The following values of gap between filled and empty levels, change in volume per atom and maximum atomic spin moment were obtained by calculation for 10 rhodium-doped crystals. All calculations used r2SCAN+rVV10 as implemented in the unnamed plane-wave code.

```
crystal    crystal structure                      defect  gap between filled and empty levels (eV)  change in volume (%)  max. spin moment of an atom (μB)
SiN2                    Pa-3  Rh-doped, cell of 48 atoms                                     0.308                   1.8                             0.447
ZrO2                P4_2/nmc  Rh-doped, cell of 48 atoms                                     0.957                   0.1                             0.612
GaN                 wurtzite  Rh-doped, cell of 36 atoms                                     0.000                   1.1                             1.114
PbTe               rock salt  Rh-doped, cell of 32 atoms                                     0.000                  -2.3                             0.538
La2MgCoO6                R-3  Rh-doped, cell of 40 atoms                                     0.000                   1.6                             0.751
GeSe                    Pnma  Rh-doped, cell of 32 atoms                                     0.240                  -3.0                             0.479
LiLa2FeO6                R-3  Rh-doped, cell of 40 atoms                                     0.156                   1.8                             2.444
SnS                     Pnma  Rh-doped, cell of 32 atoms                                     0.101                  -2.4                             0.512
BiFeO3                   R3c  Rh-doped, cell of 40 atoms                                     1.517                  -2.0                             3.878
ZnTe             zinc blende  Rh-doped, cell of 32 atoms                                     0.486                  -0.1                             1.526
```

Averaged over the 4 crystals that contain oxygen, the gap between filled and empty levels is 0.657 eV, against 0.189 eV for the remaining crystals. A plot of the gap between filled and empty levels against the maximum atomic spin moment for these crystals would show no clear trend.